## Summary of work function and density of states near the Fermi level for films with (010) faces that contain indium

All values in the table are calculated. They cover the work function and density of states near the Fermi level of 9 films with (010) faces that contain indium and come from r2SCAN runs in VASP 6.6.1. Relaxation of the structures had been done with PBEsol ahead of these runs.

```
crystal         crystal structure                    film  work function (eV)  DOS within 0.2 eV of the Fermi level (states/eV per atom)
Ca2In(010)                   Pnma                  10.6 Å               3.118                                                       0.82
MgInCd(010)                     –  9 Å, Cd at the surface               3.797                                                       0.56
InAgBi(010)                  Imm2                   6.3 Å               3.951                                                       0.50
InPt4Sb(010)                 C2/m                   4.0 Å               4.822                                                       0.49
MgIn2(010)                      –  9 Å, In at the surface               4.032                                                       0.48
In2AuSn2(010)                Fmm2                   9.7 Å               4.166                                                       0.41
InAg2Sn(010)               P2_1/m                   9.8 Å               4.215                                                       0.36
In2Te(010)                   C2/m                  10.9 Å               4.225                                                       0.32
InAu3BiSb(010)             P2_1/m                   8.2 Å               4.069                                                       0.31
```

The highest density of states near the Fermi level belongs to Ca2In(010) (0.82 states/eV per atom), the lowest density of states near the Fermi level to InAu3BiSb(010) (0.31 states/eV per atom). The work function generally runs against the density of states near the Fermi level: where one is higher, the other is usually smaller. Compare InPt4Sb(010) and InAu3BiSb(010): 0.49 states/eV per atom against 0.31 states/eV per atom for the density of states near the Fermi level, but 4.822 eV against 4.069 eV for the work function, so the work function of InPt4Sb(010) is larger despite its higher density of states near the Fermi level.